This table covers 8 crystals that contain gallium. It gives their minimum direct gap and effective hole mass, calculated with PBE. The program was Quantum ESPRESSO 7.5. The mean atomic mass is not a calculated result. It follows from the formula.

| crystal | mean atomic mass (u) | minimum direct gap (eV) | hole mass (mₑ) |
|---|---|---|---|
| AlGaIn2P4 (R3m) | 56.28 | 0.812 | 0.188 |
| Y5GaN6 (Cm) | 49.86 | 1.026 | 0.439 |
| ScGa6InN8 (P-42m) | 43.14 | 1.541 | 1.635 |
| Al3GaIn2N6 (P3m1) | 38.70 | 0.811 | 0.667 |
| AlGaS3 (R32) | 38.58 | 1.509 | 0.622 |
| Sc4Al2GaN7 (I4mm) | 28.68 | 0.353 | 0.363 |
| Al5GaN6 (P3m1) | 24.06 | 3.340 | 0.772 |
| Al7GaN8 (P3m1) | 23.17 | 3.366 | 0.801 |

There is a positive tendency. Where the effective hole mass is larger, the minimum direct gap is mostly larger too. Compare Al3GaIn2N6 and Y5GaN6. The effective hole mass of Al3GaIn2N6 is larger: 0.667 mₑ against 0.439 mₑ. But its minimum direct gap is smaller: 0.811 eV against 1.026 eV. ScGa6InN8 has the largest effective hole mass in the table, 1.635 mₑ. AlGaIn2P4 has the smallest effective hole mass, 0.188 mₑ.